Using PBEsol in SIESTA 5.4.2, we calculated the formation energy and density of states near the Fermi level of 19 crystals of four elements, and the results are listed below. Unlike the other columns, the mean atomic mass comes straight from the formula rather than from the calculations.

```
crystal              formation energy (eV/atom)  mean atomic mass (u)  DOS within 0.2 eV of the Fermi level (states/eV per atom)
Mg2ZnCoO4 (P4mm)                          -1.96                    30                                                      0.514
Sr2ScVO6 (P4/mmm)                         -3.13                    37                                                      0.111
Sr2VMnO6 (Fm-3m)                          -2.80                    38                                                      0.202
Sr2TiRuO6 (I4/m)                          -2.82                    42                                                      0.322
Ca2Cu2AsP (P-6m2)                         -0.86                    52                                                      0.117
BaSrRu2O6 (Amm2)                          -1.94                    52                                                      0.642
ZrNb4C2N3 (P-6m2)                         -1.02                    53                                                      0.538
ZrHfTiN3 (Imm2)                           -2.14                    60                                                      0.368
TiWCN (P2/m)                              -0.90                    64                                                      0.507
Ba2SnPbO6 (P4/mmm)                        -2.05                    70                                                      0.271
Mn2Cu2GeSb (Pmm2)                          0.13                    72                                                      0.604
SrVSi2Sn2 (Amm2)                           0.13                    72                                                      0.620
CuPbSO (Pmmm)                             -0.35                    80                                                      0.393
Ca3Hf3Ge2C2 (P-4m2)                       -0.34                    82                                                      0.469
ZrHf3CN3 (I4mm)                           -1.95                    85                                                      0.261
CoNi3Ag2Sn2 (Pm)                           0.09                    86                                                      0.829
LiCu4Bi2P (P4/mmm)                         0.12                    89                                                      0.294
La2InAgSb4 (P-4m2)                        -0.66                   123                                                      0.445
LaTaCoAu (Amm2)                            0.08                   144                                                      0.852
```

A similar formation energy does not guarantee a similar mean atomic mass. For Mg2ZnCoO4 the values are -1.96 eV/atom and 30 u, for ZrHf3CN3 they are -1.95 eV/atom and 85 u. On the whole, formation energy and mean atomic mass go together here: where the formation energy is higher, the mean atomic mass is usually higher too.

Counterexample: Mn2Cu2GeSb, formation energy 0.13 eV/atom, mean atomic mass 72 u, against La2InAgSb4, formation energy -0.66 eV/atom, mean atomic mass 123 u. The formation energy is higher for Mn2Cu2GeSb, the mean atomic mass lower. Ca2Cu2AsP also breaks the pattern relative to Ba2SnPbO6. With -0.86 eV/atom, its formation energy is higher than the -2.05 eV/atom of Ba2SnPbO6, while its mean atomic mass is lower, at 52 u compared with 70 u. A mean formation energy of -2.15 eV/atom applies to the 7 crystals that contain oxygen, against -0.61 eV/atom for all other entries.